## Debye temperature, electron mean free path at 300 K and basal-plane Drude plasma energy of crystals that contain ruthenium

Here you find 12 crystals that contain ruthenium, each with its Debye temperature, electron mean free path at 300 K and basal-plane Drude plasma energy. These numbers come from PBEsol calculations run in the unnamed code.

```
crystal    structure  elastic Debye temperature (K)  electron mean free path at 300 K (nm)  basal-plane Drude plasma energy (eV)
Al3NiIrRu       P4mm                            504                                  24.25                                 4.870
TaRuGe         P-6m2                            364                                   4.53                                 5.063
Ta3GaRu2      P4/mmm                            305                                   3.67                                 4.759
TaCo2Ru       P4/mmm                            468                                   5.56                                 5.038
NbIrRu2       P4/mmm                            470                                   7.11                                 7.299
Al3NiPtRu       P4mm                            441                                  17.70                                 5.896
CuPtIrRu        P3m1                            358                                   4.80                                 6.929
Ti2RuMo       P4/mmm                            429                                   7.87                                 6.932
Ta3Ru2W       P4/mmm                            320                                   4.03                                 4.325
IrRu5            R32                            536                                   8.42                                 7.667
Ti3Ru2Mo      P4/mmm                            444                                   8.81                                 5.886
Al3CuRu2      P4/mmm                            526                                  16.23                                 5.677
```

Of all crystals here, Ta3GaRu2 comes out with the shortest electron mean free path at 300 K, 3.67 nm. At the other end is Al3NiIrRu, with 24.25 nm. In most cases, the crystal with the longer electron mean free path at 300 K also has the higher Debye temperature. This does not hold for Al3NiPtRu and NbIrRu2. The electron mean free path at 300 K of Al3NiPtRu is longer (17.70 nm against 7.11 nm), but its Debye temperature of 441 K is lower than the 470 K of NbIrRu2.